Density and mean nearest-neighbour distance of crystals that contain antimony

We calculated the density and mean nearest-neighbour distance of 8 crystals that contain antimony at the TPSS level with VASP 6.6.1. The values are listed in the table below. The mean atomic mass listed in the table is not a calculated quantity but follows directly from the chemical formula.

| crystal | structure | density (g/cm³) | mean atomic mass (u) | mean nearest-neighbour distance (Å) |
|---|---|---|---|---|
| Al2GaInSb4 | I-42m | 4.84 | 90.69 | 2.698 |
| InAlSb2 | R3m | 4.89 | 96.33 | 2.727 |
| GaIn3SbAs3 | Pmm2 | 5.38 | 95.09 | 2.639 |
| BiSb | zinc blende | 6.08 | 165.37 | 3.085 |
| BiSbO4 | Cmmm | 7.52 | 65.79 | 2.063 |
| BiSb | NiAs type | 8.44 | 165.37 | 3.199 |
| NiSb | rock salt | 8.48 | 90.23 | 2.605 |
| TlSb2 | P6/mmm | 8.65 | 149.30 | 3.211 |

Across the table, the mean nearest-neighbour distance is largest for TlSb2 (3.211 Å) and smallest for BiSbO4 (2.063 Å). Crystals with a higher mean atomic mass generally also have a larger mean nearest-neighbour distance, although the trend is not without exceptions. The trend does not hold for BiSb (zinc blende) and TlSb2. The mean atomic mass is higher for BiSb (zinc blende) (165.37 u) than for TlSb2 (149.30 u), but the mean nearest-neighbour distance of BiSb (zinc blende), 3.085 Å, is smaller than the 3.211 Å of TlSb2.